Using BLYP as implemented in SIESTA 5.4.2, the maximum atomic spin moment and gap between filled and empty levels of 7 point defects in crystals that contain oxygen were calculated. The results are shown below. Before these calculations, the structures were relaxed with r2SCAN.

```
crystal    crystal structure                                      defect  max. spin moment of an atom (μB)  gap between filled and empty levels (eV)
HfSn3O8                 C222                                     12.5% N                             0.905                                      1.04
Ba2SrWO6                 R-3                Ba vacancy, cell of 29 atoms                             0.549                                      0.04
Na2NiO2                 Immm                  Au-doped, cell of 35 atoms                             0.373                                      0.28
MgZn2O3               P6_3mc  Zn vacancy (site 1 of 2), cell of 47 atoms                             0.458                                      0.00
Lu2TaNbO8                 P2                  Br-doped, cell of 24 atoms                             0.663                                      0.31
ZrSiO4              I4_1/amd                  Cr-doped, cell of 48 atoms                             1.636                                      1.19
NaTi2BiO6                 R3                  Sb-doped, cell of 40 atoms                             0.181                                      0.00
```

The maximum atomic spin moment and the gap between filled and empty levels tend to rise together: a larger maximum atomic spin moment usually comes with a larger gap between filled and empty levels. For the Ba vacancy in Ba2SrWO6 (maximum atomic spin moment 0.549 μB, gap between filled and empty levels 0.04 eV) and Au-doped Na2NiO2 (maximum atomic spin moment 0.373 μB, gap between filled and empty levels 0.28 eV), the tendency fails: the larger maximum atomic spin moment belongs to the Ba vacancy in Ba2SrWO6, yet its gap between filled and empty levels is smaller.